Tabulated are calculated mean nearest-neighbour distance, bulk modulus and Young's modulus (MACE-MPA-0, MACE) for 7 crystals of four elements.

\begin{tabular}{lrrrr}
\hline
crystal & structure & mean nearest-neighbour distance (Å) & bulk modulus (GPa) & Young's modulus (GPa) \\
\hline
Mg12In2CdAg & I4/mmm & 3.10 & 39 & 42.51 \\
Al2In4Sb3P3 & P3m1 & 2.59 & 54 & 58.57 \\
AlGaInP3 & Pm & 2.42 & 83 & 103.33 \\
Na2TaBiO6 & P4/mmm & 2.18 & 137 & 201.02 \\
Sr3VMoO7 & I4mm & 2.12 & 132 & 153.52 \\
Y2ScGaO6 & R3 & 2.11 & 155 & 164.70 \\
Al3Ga3PN5 & Cm & 1.96 & 135 & 196.02 \\
\hline
\end{tabular}

Crystals with a larger mean nearest-neighbour distance mostly have a lower bulk modulus. One departure: Na2TaBiO6 exceeds Sr3VMoO7 in mean nearest-neighbour distance (2.18 Å against 2.12 Å), while its bulk modulus of 137 GPa is higher than the 132 GPa of Sr3VMoO7. Extremes of mean nearest-neighbour distance: Mg12In2CdAg at 3.10 Å and Al3Ga3PN5 at 1.96 Å.